Calculated band gaps of crystals that contain oxygen

Below you will find 11 crystals that contain oxygen, together with their band gaps. These numbers were calculated using FLEUR and PW91. These calculations start from crystal structures that had been relaxed with another method, namely PBE. Only the mean atomic mass column was not calculated in this way: it is taken from the formula. As a rule, band gaps from PW91 are smaller than measured band gaps.

```
crystal          structure  band gap (eV)  mean atomic mass (u)
GeO2                P3_121            3.2                 34.88
MnO                   R-3m            0.9                 35.47
MnCu6O8               R-3m            0.0                 37.61
Co7AgO8               R-3m            0.0                 40.52
Cu2O                 Pn-3m            0.5                 47.70
GeSnO3    cubic perovskite            1.7                 47.87
PbAs2O6              P-31m            2.1                 50.34
TiIrO4                Cmmm            0.0                 50.68
PbSbAsO6              P312            2.0                 55.54
HfO2              P4_2/mnm            3.9                 70.16
CuAuO2                R-3m            0.0                 73.13
```

There is no clear link between the mean atomic mass and the band gap among these crystals. Although GeO2 and MnO are almost level in mean atomic mass (34.88 u against 35.47 u), the band gap of GeO2 is 3.2 eV and that of MnO is 0.9 eV. Among the crystals in the table, 3 contain copper. Their mean band gap is 0.2 eV, whereas the mean for the others is 1.7 eV.